## Computed mean nearest-neighbour distance and Debye temperature for selected crystals of four elements

The table below listed the mean nearest-neighbour distance and Debye temperature of 9 crystals of four elements, all calculated with MACE-MPA-0 in MACE.

```
crystal	structure	mean nearest-neighbour distance (Å)	elastic Debye temperature (K)
Li2TaNbO6	Cm	1.925	353.2
Hf3Nb2SiN6	P-3m1	2.168	447.9
Si3GeSnC3	Pmm2	1.984	502.8
Mg2InTlH6	P4/mmm	2.151	302.4
Ba4Hf3NbO12	Im-3m	2.264	462.8
CaNbVO6	P-1	1.872	480.8
BaSrCu2Ge6	Amm2	2.698	220.2
AlSb3As2P2	Pmm2	2.583	181.5
Li4C2SO5	C2	1.556	478.3
```

At one end of the range stood Si3GeSnC3, with a Debye temperature of 502.8 K, the highest Debye temperature in the table. At the other end stood AlSb3As2P2, with 181.5 K. Crystals with a larger mean nearest-neighbour distance mostly had a lower Debye temperature, though the tendency was not strict.

For Si3GeSnC3 compared with Li4C2SO5, the tendency was reversed. The mean nearest-neighbour distance was 1.984 Å against 1.556 Å, while the Debye temperature was 502.8 K against 478.3 K, so Si3GeSnC3 had the larger mean nearest-neighbour distance and still the higher Debye temperature. Another departure appeared when Ba4Hf3NbO12 was compared with Li2TaNbO6. Although Ba4Hf3NbO12 had a larger mean nearest-neighbour distance (2.264 Å versus 1.925 Å), the Debye temperature we obtained for it, 462.8 K, was higher than that of Li2TaNbO6, which was 353.2 K. A useful comparison was that of Hf3Nb2SiN6 with Mg2InTlH6. Their mean nearest-neighbour distances of 2.168 Å and 2.151 Å were almost equal, while their Debye temperatures of 447.9 K and 302.4 K were not. Taking only the 4 crystals that contain oxygen, we obtained a mean Debye temperature of 443.8 K, compared with 331.0 K for all others.